# Computed mean nearest-neighbour distance, minimum direct gap and effective hole mass of crystals that contain magnesium

In the following table you will find 10 crystals that contain magnesium together with their mean nearest-neighbour distance, minimum direct gap and effective hole mass. All of these numbers were calculated with PBE in VASP 6.6.1.

```
crystal      structure  mean nearest-neighbour distance (Å)  minimum direct gap (eV)  hole mass (mₑ)
Ca2Mg4Bi3Sb         Cm                                2.994                    0.691             0.1
Mg5Zn3S8           R3m                                2.588                    0.968             1.0
Mg2ZnCd3Te6       C222                                2.777                    1.172             0.2
MgSiAs2          I-42d                                2.449                    1.256             0.2
Mg4TeSe3           R3m                                2.617                    1.525             0.5
MgSn5O6             Cm                                2.141                    1.675             1.1
Mg5TeSe4         I-4m2                                2.624                    2.002             0.7
CaMg2N2          P-3m1                                2.228                    2.012             0.5
Mg4CdS5            R3m                                2.472                    2.253             0.6
MgNb2O6           Cmmm                                1.959                    2.294             2.3
```

I find the largest mean nearest-neighbour distance for Ca2Mg4Bi3Sb, 2.994 Å, and the smallest for MgNb2O6, 1.959 Å. As a tendency, the minimum direct gap falls as the mean nearest-neighbour distance rises in this table. Mg5TeSe4 and MgSiAs2 go against this: with 2.624 Å against 2.449 Å, Mg5TeSe4 has the larger mean nearest-neighbour distance, while its minimum direct gap (2.002 eV) is larger than that of MgSiAs2 (1.256 eV). I find almost the same mean nearest-neighbour distance for Mg5Zn3S8 and Mg5TeSe4, 2.588 Å against 2.624 Å, while the minimum direct gap differs clearly: 0.968 eV against 2.002 eV.